## Crystals that contain zirconium and their computed band gap and effective hole mass

Here we have 7 crystals that contain zirconium. Their band gap and effective hole mass were computed with PBEsol, using CP2K.

```json
[
  {"crystal": "Ca2ZrTiO6", "structure": "P4/mmm", "band gap (eV)": 1.608, "hole mass (mₑ)": 1.41},
  {"crystal": "ZrHfTiSiO8", "structure": "I-4", "band gap (eV)": 3.128, "hole mass (mₑ)": 2.24},
  {"crystal": "ZrSiO4", "structure": "Pmn2_1", "band gap (eV)": 2.464, "hole mass (mₑ)": 1.82},
  {"crystal": "ZrHfO4", "structure": "Pmma", "band gap (eV)": 3.959, "hole mass (mₑ)": 2.15},
  {"crystal": "ZrSi2SnO8", "structure": "Immm", "band gap (eV)": 2.251, "hole mass (mₑ)": 1.61},
  {"crystal": "ZrPdSn", "structure": "half-Heusler", "band gap (eV)": 0.561, "hole mass (mₑ)": 0.59},
  {"crystal": "ZrHf2GeO8", "structure": "Pm", "band gap (eV)": 3.768, "hole mass (mₑ)": 2.72}
]
```

There is a clear tendency in the table for a larger band gap to come with a larger effective hole mass. Look at ZrHfO4 and ZrHfTiSiO8 to see that the rule is not strict: ZrHfO4 has a larger band gap (3.959 eV against 3.128 eV), but a smaller effective hole mass (2.15 mₑ against 2.24 mₑ). Looking at the band gap, ZrHfO4 sits at the top with 3.959 eV, while ZrPdSn is at the bottom with 0.561 eV.